# Calculated outward shift of the neighbours, maximum shift of a host atom and defect formation energy for point defects in crystals that contain hafnium

For 15 point defects in crystals that contain hafnium the outward shift of the neighbours, maximum shift of a host atom and defect formation energy were computed with SevenNet-l3i5+D3(BJ), using SevenNet, and the results are listed below.

\begin{tabular}{lrrrrr}
\hline
crystal & crystal structure & defect & mean outward shift of neighbours (Å) & max. shift of a host atom (Å) & defect formation energy (eV) \\
\hline
Hf2Se3S & P3m1 & Se-on-S antisite, cell of 24 atoms & 0.0 & 0.050 & 0.6 \\
ZrHf2TiO8 & P-42m & O vacancy (4-fold site), cell of 23 atoms & -0.1 & 0.136 & 6.0 \\
HfSe2 & CdI2 type & Hf vacancy, +1.5\% biaxial strain in the (0001) plane, cell of 26 atoms & 0.0 & 1.079 & 6.2 \\
ZrHfS4 & P2/m & Hf-on-Zr antisite, cell of 24 atoms & 0.0 & 0.025 & -0.3 \\
Cs2HfF6 & P-3m1 & Cs vacancy, cell of 26 atoms & 0.1 & 0.142 & 5.2 \\
LaHf2AgO6 & Pmn2\_1 & Hf vacancy, cell of 39 atoms & 0.1 & 0.900 & 13.2 \\
HfS2 & CdI2 type & S vacancy, cell of 26 atoms & 0.3 & 0.290 & 0.6 \\
HfSiC2 & R3m & Si vacancy, cell of 27 atoms & 0.6 & 0.696 & 5.9 \\
ZrHfO4 & I4\_1/a & Zr vacancy, cell of 23 atoms & 0.5 & 1.361 & 14.4 \\
ZrHfSe3S & P3m1 & Se-on-S antisite, cell of 24 atoms & 0.0 & 0.049 & 0.5 \\
HfTiPb2O6 & Amm2 & Pb vacancy, cell of 29 atoms & 0.2 & 0.297 & 4.1 \\
HfSeS & – & S vacancy, sheet, cell of 35 atoms & 0.4 & 0.384 & 3.0 \\
Zr2HfTiO8 & I-4 & Ti-on-Zr antisite (8-fold site), cell of 24 atoms & -0.1 & 0.092 & 2.1 \\
Ba2HfTiO6 & Pmm2 & Hf-on-Ti antisite, cell of 40 atoms & 0.1 & 0.128 & -1.4 \\
Hf4TiSe10 & P-3m1 & Ti vacancy, cell of 59 atoms & 0.0 & 0.953 & 4.6 \\
\hline
\end{tabular}

If you compare maximum shifts of a host atom and defect formation energies, the crystals with the larger maximum shifts of a host atom mostly also have the higher defect formation energies. The S vacancy in HfSeS and the O vacancy in ZrHf2TiO8 are a case where the trend breaks. Although the S vacancy in HfSeS has the larger maximum shift of a host atom, at 0.384 Å versus 0.136 Å, its defect formation energy is lower, at 3.0 eV versus 6.0 eV.

If you take only the 5 crystals that contain sulfur, their mean maximum shift of a host atom is 0.160 Å. For the others it is 0.578 Å. Of all the entries, the Zr vacancy in ZrHfO4 comes out with the largest maximum shift of a host atom (1.361 Å) and the Hf-on-Zr antisite in ZrHfS4 with the smallest (0.025 Å). Atoms are exchanged with the pure elements in these defect energies, and all defects are neutral.